# Crystals of three elements: formation energy and net spin moment per atom outside the frozen 4f shells

Calculations with PBE in VASP 6.6.1 give the formation energy and net spin moment per atom outside the frozen 4f shells of the 10 crystals of three elements listed here.

| crystal | formation energy (eV/atom) | net moment per atom, without frozen 4f (μB) |
|---|---|---|
| Ho2Mn12P7 (P-6) | -0.713 | 0.76 |
| Ho2Mg17Co4 (I-42m) | 0.011 | 0.00 |
| Tm4Fe4Ge7 (Fmm2) | -0.535 | 0.19 |
| Pr3MnSi2 (Pnma) | -0.462 | 0.34 |
| DyMnGe (Pnma) | -0.530 | 0.00 |
| NdAl10Fe2 (Cmcm) | -0.349 | 0.00 |
| Tb2Al3Co14 (R-3m) | -0.197 | 0.85 |
| TmMn2Si (P6_3/mmc) | -0.338 | 0.94 |
| HoMnAl4 (Cmcm) | -0.299 | 0.00 |
| TmCo4C (P6/mmm) | -0.185 | 0.48 |

No consistent pattern links the formation energy to the net spin moment per atom outside the frozen 4f shells in these data. Among these crystals, the formation energy is highest for Ho2Mg17Co4 and lowest for Ho2Mn12P7, at 0.011 eV/atom and -0.713 eV/atom respectively.